# Computed bulk modulus, elastic constant C44 and transverse speed of sound of selected crystals of space group Fm-3m

The following table gives calculated bulk modulus, elastic constant C44 and transverse speed of sound for 11 crystals of space group Fm-3m. The calculations used PBEsol and were carried out with the unnamed code.

| crystal | bulk modulus (GPa) | C44 (GPa) | transverse speed of sound (km/s) |
|---|---|---|---|
| AlRh7 | 274 | 197 | 3.640 |
| Ba2TaAlO6 | 176 | 131 | 3.691 |
| LiPt7 | 254 | 116 | 2.211 |
| BaCaTi2O6 | 185 | 114 | 4.735 |
| AlPd7 | 199 | 88 | 2.362 |
| AuPt7 | 272 | 88 | 1.749 |
| Ba2AlOsS6 | 84 | 33 | 2.537 |
| Ba2AlOsSe6 | 68 | 19 | 1.854 |
| Cs2WI6 | 13 | 9 | 1.079 |
| Cs2ZrBr6 | 11 | 8 | 1.176 |
| Cs2SnF6 | 14 | 6 | 1.143 |

Crystals with a higher elastic constant C44 tend to have a higher bulk modulus as well, although the relation is not strict. Ba2TaAlO6 and AuPt7 run against the tendency: with an elastic constant C44 of 131 GPa against 88 GPa, Ba2TaAlO6 has the higher elastic constant C44, whereas its bulk modulus, 176 GPa against 272 GPa, is lower. Within the table, the elastic constant C44 is highest for AlRh7, at 197 GPa, and lowest for Cs2SnF6, at 6 GPa. The 3 crystals that contain caesium have a mean elastic constant C44 of 8 GPa, compared with 98 GPa for the others.

The data set includes crystals that exist only on paper. Whether each of them can be made is not something these calculations reveal.